For each of 18 crystals that contain oxygen the table gives formation energy, density and volume per atom from HSE06 calculations run in the unnamed code.

| crystal | structure | formation energy (eV/atom) | density (g/cm³) | volume per atom (Å³) |
|---|---|---|---|---|
| ScGaB2O6 | R-3 | -2.7088 | 4.16 | 9.3 |
| SrSc2ZrO6 | P4/mmm | -2.9814 | 4.84 | 12.5 |
| Ta2O5 | Cmmm | -2.9378 | 7.63 | 13.7 |
| Zr3SnO8 | I-42m | -3.0616 | 6.38 | 11.3 |
| ScAlIn2O6 | C2/m | -2.4131 | 6.01 | 11.0 |
| ZrTi2O | Cmmm | -1.5098 | 5.76 | 14.6 |
| NaLiCO3 | P6_3/mmc | -1.7257 | 2.08 | 12.0 |
| ZrSn3O8 | I-42m | -2.0207 | 7.00 | 11.4 |
| Ca2Ti2S5O | Fmm2 | -1.8650 | 3.16 | 18.5 |
| SrSnO3 | I4/mcm | -2.2669 | 6.41 | 13.2 |
| ThZrTiO6 | Cm | -3.5812 | 6.28 | 13.7 |
| ZnCd5O6 | P31m | -1.1064 | 6.47 | 15.5 |
| TaNbAg2O6 | R3 | -2.0132 | 7.96 | 12.2 |
| Ca2Ti2SO5 | Fmm2 | -3.0035 | 3.41 | 14.0 |
| Ba3TiTa2O9 | P-3m1 | -3.0604 | 8.02 | 13.3 |
| ScInB2O6 | R-3 | -2.6658 | 4.50 | 10.2 |
| ZrSnPb2O6 | Pmm2 | -1.9570 | 8.46 | 14.1 |
| SrSc2HfO6 | P4/mmm | -2.9590 | 6.02 | 12.5 |

Of all entries, ZrSnPb2O6 reaches the highest density, 8.46 g/cm³, while NaLiCO3 has the lowest density, 2.08 g/cm³. No consistent trend links volume per atom and density in these data.

The density follows from two quantities: mean atomic mass (u) over volume per atom (Å³), times 1.6605 for g/cm³. If the table is split, the 3 crystals that contain tantalum come to a mean density of 7.87 g/cm³, the rest to 5.40 g/cm³.

These results say nothing about whether every crystal listed can be made. Some have only been proposed on paper.